## Results for point defects in crystals that contain manganese: density of states near the Fermi level and maximum atomic spin moment

Here we summarize r2SCAN calculations in the unnamed plane-wave code of the density of states near the Fermi level and maximum atomic spin moment for 10 point defects in crystals that contain manganese. Before these calculations, all structures had been relaxed with PBEsol.

| crystal | crystal structure | defect | DOS within 0.4 eV of the Fermi level (states/eV per atom) | max. spin moment of an atom (μB) |
|---|---|---|---|---|
| MnFe2Ni5 | C222 | Fe vacancy, cell of 31 atoms | 0.7 | 3.50 |
| Mn2PtRuP2 | Pmn2_1 | 12.5% Co | 0.4 | 3.39 |
| MnFeNiPt | P4mm | Mn vacancy, cell of 31 atoms | 0.6 | 3.76 |
| BaMn2P2 | I4/mmm | As-doped, cell of 25 atoms | 0.6 | 1.87 |
| Ti2MnFeO6 | R3 | Cu-doped, cell of 40 atoms | 0.2 | 3.77 |
| LiMg6MnO8 | P4/mmm | H-doped, cell of 32 atoms | 0.1 | 3.73 |
| MnCuSb | I-4m2 | Pb-doped, cell of 24 atoms | 0.2 | 4.10 |
| Mn2Ni3Pt3 | P4mm | Ni-on-Pt antisite (next to 4 Mn, 4 Ni and 4 Pt), cell of 32 atoms | 0.6 | 3.78 |
| LiMnPd2 | Heusler | Mn-on-Pd antisite, cell of 32 atoms | 0.3 | 4.04 |
| MnInPd2Rh2 | Pm | 25% Au | 0.7 | 3.98 |

The maximum atomic spin moment of Cu-doped Ti2MnFeO6 (3.77 μB) is close to that of the Ni-on-Pt antisite in Mn2Ni3Pt3 (3.78 μB), yet their density of states near the Fermi level differs clearly, at 0.2 states/eV per atom and 0.6 states/eV per atom. In this table there is no clear relation between the maximum atomic spin moment and the density of states near the Fermi level.